### Calculated substitution energy and maximum gap near the Fermi level of oxygen-doped crystals

This table lists 10 oxygen-doped crystals together with their substitution energy and maximum gap near the Fermi level, each computed with PBEsol as implemented in Quantum ESPRESSO.

```
crystal   crystal structure                                                               defect  substitution energy (eV)  max. gap near the Fermi level (eV)
BN                 wurtzite                                            O-doped, cell of 36 atoms                       3.1                               4.911
AlN                P6_3/mmc                                            O-doped, cell of 48 atoms                       0.3                               3.155
GaAl3N4               P-43m                                            O-doped, cell of 32 atoms                      -0.6                               2.918
TiSi5N8                  Pm                                            O-doped, cell of 28 atoms                      -1.0                               2.224
GaAlN2                   Pm                                            O-doped, cell of 24 atoms                      -1.0                               1.716
Sc4In3N7               C2/m                                            O-doped, cell of 28 atoms                      -2.2                               1.418
AlGa2N3                P3m1  O-doped, +4.5% biaxial strain in the (0001) plane, cell of 24 atoms                      -1.0                               1.393
YScAl2N4               R-3m                                            O-doped, cell of 32 atoms                      -2.7                               0.526
Sc3InN4                Pmmm                                            O-doped, cell of 32 atoms                      -2.9                               0.488
ScInN2               P4/mmm                                            O-doped, cell of 32 atoms                      -2.5                               0.432
```

O-doped BN shows the highest substitution energy of the set (3.1 eV). At the other end lies O-doped Sc3InN4, with -2.9 eV. In broad terms, the maximum gap near the Fermi level tends to be larger where the substitution energy is higher. O-doped AlGa2N3 and O-doped Sc4In3N7 run counter to this tendency. The substitution energy of O-doped AlGa2N3 (-1.0 eV) exceeds that of O-doped Sc4In3N7 (-2.2 eV), whereas the maximum gap near the Fermi level of O-doped AlGa2N3 (1.393 eV) is smaller than that of O-doped Sc4In3N7 (1.418 eV).